Given below: mean nearest-neighbour distance, product of resistivity and mean free path and electron–phonon coupling constant of 14 crystals with the rock-salt structure. All values were calculated with PBEsol, using the unnamed plane-wave code.

| crystal | mean nearest-neighbour distance (Å) | resistivity × mean free path (×10⁻¹⁶ Ω m²) | electron–phonon coupling λ |
|---|---|---|---|
| ScSb | 2.9021 | 36.70 | 0.12 |
| LaS | 2.9028 | 10.97 | 0.36 |
| LaTe | 3.1956 | 13.68 | 0.41 |
| HfB | 2.3936 | 6.92 | 0.43 |
| ZrB | 2.4311 | 7.18 | 0.45 |
| GaTe | 2.9007 | 10.14 | 0.61 |
| YS | 2.7300 | 9.70 | 0.61 |
| SnSb | 3.0437 | 8.91 | 0.61 |
| HfN | 2.2508 | 6.51 | 0.72 |
| TaC | 2.2198 | 6.96 | 0.76 |
| YSe | 2.8453 | 10.39 | 0.78 |
| NbC | 2.2250 | 7.09 | 0.80 |
| InP | 2.7288 | 9.62 | 0.87 |
| InSe | 2.9038 | 10.52 | 1.24 |

Crystals with a larger product of resistivity and mean free path mostly have a larger mean nearest-neighbour distance as well. YSe and SnSb go against this. YSe has the larger product of resistivity and mean free path (10.39 ×10⁻¹⁶ Ω m² against 8.91 ×10⁻¹⁶ Ω m²), yet its mean nearest-neighbour distance is smaller: 2.8453 Å against 3.0437 Å.